**Values of formation energy and mean nearest-neighbour distance in crystals that contain zirconium**

The following table gives calculated formation energy and mean nearest-neighbour distance for 15 crystals that contain zirconium. The calculations used SevenNet-l3i5 as implemented in SevenNet 0.13.0.

```
crystal              formation energy (eV/atom)  mean nearest-neighbour distance (Å)
ZrSiO4 (P-3m1)                          −2.8042                                1.762
Zr3TiO8 (P4/mmm)                        −3.1228                                2.189
Zr3Au4Pb2 (P-62m)                       −0.2115                                2.892
ZrHf2SnO8 (Pm)                          −2.9590                                2.066
MgZr2O5 (Cmcm)                          −3.1602                                2.053
Zr2Hf2Ni7Ge6 (Fmmm)                     −0.6733                                2.510
ZrVW2Si4 (Pm)                           −0.3536                                2.510
ZrSnPb2O6 (P4mm)                        −1.9030                                2.166
Zr3HfO8 (Amm2)                          −3.3535                                2.083
Sr2ZrSnO6 (P4/mcc)                      −2.7321                                2.200
Zr2MoN3 (Immm)                          −1.1964                                2.234
Zr2Co2SbP (R3m)                         −0.7735                                2.489
ZrHfTaN3 (P3m1)                         −1.4785                                2.221
Zr4AlGeC2 (P-6m2)                       −0.7771                                2.477
Sr2ZrHfO6 (Fm-3m)                       −3.2790                                2.248
```

Of all entries, the highest formation energy belongs to Zr3Au4Pb2 (−0.2115 eV/atom) and the lowest formation energy to Zr3HfO8 (−3.3535 eV/atom). On the whole, the formation energy increases with the mean nearest-neighbour distance, though the trend admits exceptions. Take Sr2ZrHfO6 and ZrSnPb2O6. The mean nearest-neighbour distance of Sr2ZrHfO6 is larger, 2.248 Å against 2.166 Å, but its formation energy, −3.2790 eV/atom, is lower than that of ZrSnPb2O6, −1.9030 eV/atom. Another counterexample is Zr3HfO8, whose mean nearest-neighbour distance is larger than that of ZrSiO4 (2.083 Å against 1.762 Å), while its formation energy, at −3.3535 eV/atom, is lower than the −2.8042 eV/atom of ZrSiO4. Whether all of these crystals can be prepared is not shown by such calculations, and several exist only in theory.